Crystals of space group P6_3mc that contain sulfur: lattice parameter a and density

I ran PET-OMAD-S+D3(BJ) calculations in UPET on 6 crystals of space group P6_3mc that contain sulfur, and the table below collects their lattice parameter a and density. Mean atomic masses come from the chemical formulas and are not part of the computed results.

| crystal | mean atomic mass (u) | a (Å) | density (g/cm³) |
|---|---|---|---|
| MgS | 28 | 3.967 | 2.14 |
| ZnHgS2 | 83 | 3.901 | 6.40 |
| Zn2In2S5 | 58 | 3.816 | 4.59 |
| Al2SeS | 41 | 3.599 | 3.12 |
| WSeS | 98 | 3.176 | 9.27 |
| MoSeS | 69 | 3.171 | 6.58 |

Of all entries, MgS shows the largest lattice parameter a, 3.967 Å. At the other end is MoSeS, with 3.171 Å. The lattice parameter a and the density tend to move in opposite directions in this table. I note an exception in ZnHgS2 and Al2SeS. The lattice parameter a is 3.901 Å for ZnHgS2 and 3.599 Å for Al2SeS, and the density is 6.40 g/cm³ and 3.12 g/cm³, so the density of ZnHgS2 is higher. Averaged over the 3 crystals that contain selenium, the lattice parameter a is 3.315 Å, against 3.895 Å for the rest.